Here are band gap, density and mean nearest-neighbour distance for 8 crystals that contain aluminium. The calculations used PBE+D3(BJ) and were carried out in CP2K 2026.2. The mean atomic mass is derived from the formula, not from the calculations.

| crystal | structure | band gap (eV) | mean atomic mass (u) | density (g/cm³) | mean nearest-neighbour distance (Å) |
|---|---|---|---|---|---|
| AlB3Sb4 | P-6m2 | 0.00 | 68.31 | 4.70 | 2.2990 |
| Al2InAs3 | P3m1 | 0.80 | 65.59 | 4.40 | 2.4847 |
| AlAs | rock salt | 0.00 | 50.95 | 4.70 | 2.6217 |
| AlGaIn2N4 | I-4 | 0.96 | 47.80 | 5.99 | 1.9774 |
| Al3GaP4 | P-43m | 1.70 | 34.32 | 2.80 | 2.3617 |
| MgAlInO4 | R3m | 2.53 | 32.87 | 4.81 | 1.9477 |
| Al4PN3 | P-43m | 0.00 | 22.62 | 2.99 | 1.9888 |
| AlPN2 | P-4m2 | 0.00 | 21.49 | 3.29 | 1.9100 |

A higher mean atomic mass tends to go with a larger mean nearest-neighbour distance. AlB3Sb4 and AlAs run against this tendency. The mean atomic mass of AlB3Sb4 is higher, at 68.31 u against 50.95 u. Yet its mean nearest-neighbour distance is smaller, at 2.2990 Å against 2.6217 Å. The mean nearest-neighbour distance ranges from 1.9100 Å for AlPN2 to 2.6217 Å for AlAs.